**Mean nearest-neighbour distance, Young's modulus and bulk modulus for crystals of space group Cm that contain carbon**

Listed below are 9 crystals of space group Cm that contain carbon with their mean nearest-neighbour distance, Young's modulus and bulk modulus. All values were calculated with MACE-MPA-0, using MACE.

| crystal | mean nearest-neighbour distance (Å) | Young's modulus (GPa) | bulk modulus (GPa) |
|---|---|---|---|
| Hf2Ta3WC6 | 2.212 | 548.78 | 347.1 |
| Hf2Ta3MoC6 | 2.211 | 545.75 | 337.2 |
| TaNb2C3 | 2.267 | 231.83 | 319.7 |
| Hf2Ta3CrC6 | 2.187 | 471.61 | 294.8 |
| HfCrCN | 2.113 | 310.66 | 235.1 |
| SiGe2C3 | 1.787 | 169.81 | 139.9 |
| ZrSi3Ge2C2 | 2.060 | 102.42 | 99.3 |
| Si5Sn2C | 2.171 | 54.89 | 66.1 |
| NaLi2C3N3O3 | 1.464 | 18.32 | 26.1 |

The tendency is for the mean nearest-neighbour distance to be larger in crystals whose bulk modulus is higher. SiGe2C3 and Si5Sn2C are an exception. The bulk modulus of SiGe2C3, 139.9 GPa, exceeds that of Si5Sn2C, 66.1 GPa, yet the mean nearest-neighbour distance of SiGe2C3 is smaller: 1.787 Å against 2.171 Å. The smallest mean nearest-neighbour distance is that of NaLi2C3N3O3, 1.464 Å. The largest is that of TaNb2C3, 2.267 Å.